**Record of electron affinity, ionisation energy and minimum direct gap for films that contain zinc**

Runs in SIESTA with PBE+D3(BJ) gave the electron affinity, ionisation energy and minimum direct gap of the 10 films that contain zinc listed in the table. Geometry: relaxed with PBE prior to the calculations recorded here.

\begin{tabular}{lrrrrr}
\hline
crystal & crystal structure & film & electron affinity (eV) & ionisation energy (eV) & minimum direct gap (eV) \\
\hline
Mg2ZnCdO4(11-20) & R3m & 4.7 Å & 3.9 & 5.02 & 1.15 \\
Mg3ZnO4(110) & P4/mmm & 4.3 Å & 2.4 & 4.90 & 2.89 \\
Zn3CdS4(11-20) & P3m1 & 7.8 Å & 3.5 & 6.06 & 2.56 \\
ZnSiN2(010) & Pna2\_1 & 12.6 Å & 3.4 & 6.00 & 2.81 \\
MgZnSe2(10-10) & P6\_3mc & 7.2 Å & 4.0 & 5.96 & 2.04 \\
MgZnO2(100) & Pmn2\_1 & 5.0 Å & 3.2 & 5.52 & 2.34 \\
Mg2ZnTe2S(11-20) & P3m1 & 6.5 Å & 3.4 & 5.56 & 2.25 \\
Zn4CdTeS4(11-20) & R3m & 6.0 Å & 3.5 & 5.64 & 2.13 \\
ZnCd2Se3(100) & I-4m2 & 4.3 Å & 3.6 & 5.77 & 2.21 \\
ZnCdTe2(11-20) & P3m1 & 4.5 Å & 2.8 & 5.54 & 2.73 \\
\hline
\end{tabular}

A larger minimum direct gap tended to go with a smaller electron affinity in this table. Zn3CdS4(11-20) and Mg2ZnTe2S(11-20) were one exception. Although Zn3CdS4(11-20) had the larger minimum direct gap (2.56 eV, against 2.25 eV for Mg2ZnTe2S(11-20)), its electron affinity of 3.5 eV was larger than the 3.4 eV of Mg2ZnTe2S(11-20). The minimum direct gap was largest for Mg3ZnO4(110) (2.89 eV) and smallest for Mg2ZnCdO4(11-20) (1.15 eV).